Here we report calculated lattice parameter a, Debye temperature and Poisson's ratio for 10 crystals of space group Fm-3m that contain strontium. All values come from PBEsol calculations run in the unnamed code. Not all of these crystals are necessarily accessible in practice, since calculations of this kind cannot show whether they can be made, and some exist only on paper.

| crystal | a (Å) | elastic Debye temperature (K) | Poisson's ratio |
|---|---|---|---|
| Ba3Sr | 9.664 | 111.19 | 0.24 |
| Sr2HfPbO6 | 8.321 | 419.93 | 0.29 |
| BaSrZr2O6 | 8.312 | 553.56 | 0.25 |
| BaSrHf2O6 | 8.265 | 494.89 | 0.25 |
| SrCaZr2O6 | 8.228 | 596.96 | 0.27 |
| SrCaHf2O6 | 8.180 | 518.88 | 0.26 |
| SrCaSn2O6 | 8.079 | 556.59 | 0.26 |
| Sr2ZrPdO6 | 8.003 | 550.97 | 0.27 |
| Sr2ScRuO6 | 7.939 | 573.17 | 0.27 |
| Sr2TiRuO6 | 7.791 | 602.30 | 0.27 |

Looking at the lattice parameter a, the largest value belongs to Ba3Sr (9.664 Å) and the smallest to Sr2TiRuO6 (7.791 Å). On the whole, the Debye temperature falls as the lattice parameter a rises. SrCaZr2O6 and Sr2ZrPdO6 run against this pattern. SrCaZr2O6 has the larger lattice parameter a (8.228 Å vs. 8.003 Å), and still its Debye temperature, 596.96 K, is higher than the 550.97 K found for Sr2ZrPdO6. The 3 crystals that contain barium have a mean lattice parameter a of 8.747 Å, compared with 8.077 Å for the rest.